Computed distance to the site's neighbours and substitution energy for a set of point defects in crystals that contain oxygen

The table below lists the distance to the site's neighbours and substitution energy of 14 point defects in crystals that contain oxygen, as calculated with SevenNet-l3i5 in SevenNet.

```
crystal    crystal structure                             defect  mean distance to neighbours (Å)  substitution energy (eV)
MgO                rock salt         As-doped, cell of 54 atoms                             2.35                       9.2
AlGaO3                   R32         Cl-doped, cell of 40 atoms                             2.25                       5.1
Ba2LaTaO6                R-3          N-doped, cell of 30 atoms                             1.98                       5.0
GeSn3O8                 Immm          H-doped, cell of 24 atoms                             2.17                       3.8
HfO2                P4_2/nmc         Ta-doped, cell of 24 atoms                             1.93                       2.9
Bi2SO2                I4/mmm         Cl-doped, cell of 25 atoms                             2.77                       2.2
SiO2                  P6_322          F-doped, cell of 36 atoms                             1.77                       1.9
Si2CO2                     –  Ga-doped, sheet, cell of 20 atoms                             1.93                       1.0
Sr2ZrTiO6               I4/m         Ta-doped, cell of 40 atoms                             2.01                       1.0
ZnGeO3                  Pnma         In-doped, cell of 40 atoms                             2.16                       0.2
ZrNbO4                 P-4m2          F-doped, cell of 24 atoms                             2.15                       0.2
LiTaO3                  Cmcm          F-doped, cell of 30 atoms                             2.13                      −0.2
ZnO                 P4_2/mnm          F-doped, cell of 32 atoms                             2.24                      −0.3
PbO2                    Pa-3         Ga-doped, cell of 24 atoms                             2.06                      −0.5
```

Of the crystals in the table, Cl-doped Bi2SO2 has the largest distance to the site's neighbours, at 2.77 Å, and F-doped SiO2 the smallest distance to the site's neighbours, at 1.77 Å. Sorting the table by distance to the site's neighbours does not bring the substitution energy into any recognisable order. With distance to the site's neighbours values of 1.98 Å and 2.01 Å, N-doped Ba2LaTaO6 and Ta-doped Sr2ZrTiO6 are close in this respect, but their substitution energy values of 5.0 eV and 1.0 eV set them clearly apart. All defects are treated as neutral, with energies given for atoms exchanged with the pure elements.